For 10 films that contain tin, the table gives the ionisation energy, band gap and surface energy as obtained from PBEsol calculations carried out with CP2K.

| crystal | crystal structure | film | ionisation energy (eV) | band gap (eV) | surface energy (J/m²) |
|---|---|---|---|---|---|
| BaSn2PbS4(010) | C2/m | 6.3 Å | 3.896 | 0.628 | 0.57 |
| Sn2Sb2Te5(010) | Cm | 6.2 Å | 4.261 | 0.583 | 0.19 |
| Sn3Te2Se(11-20) | P-3m1 | 4.4 Å | 4.509 | 0.873 | 0.27 |
| GeSnTeSe(11-20) | R3m | 4.2 Å | 4.631 | 0.750 | 0.28 |
| Ge4SnTe2S3(11-20) | R3m | 8.1 Å | 4.809 | 0.832 | 0.30 |
| GeSnN2(010) | Ima2 | 3.8 Å | 4.939 | 1.013 | 1.10 |
| SnO2(001) | rutile | 4.8 Å | 6.116 | 0.262 | 2.10 |
| TiSnS4(110) | Imma | 10.0 Å | 6.251 | 0.824 | 0.33 |
| SnSiO4(010) | Cmmm | 9.7 Å | 7.184 | 1.236 | 1.31 |
| GeSnO4(010) | Cmmm | 10.0 Å | 7.396 | 0.598 | 1.17 |

On the whole, the surface energy is higher where the ionisation energy is higher. The trend does not hold for GeSnTeSe(11-20) and BaSn2PbS4(010). With 4.631 eV, GeSnTeSe(11-20) has the higher ionisation energy (against 3.896 eV for BaSn2PbS4(010)), but its surface energy is lower: 0.28 J/m² against 0.57 J/m². The ionisation energy ranges from 3.896 eV for BaSn2PbS4(010) to 7.396 eV for GeSnO4(010).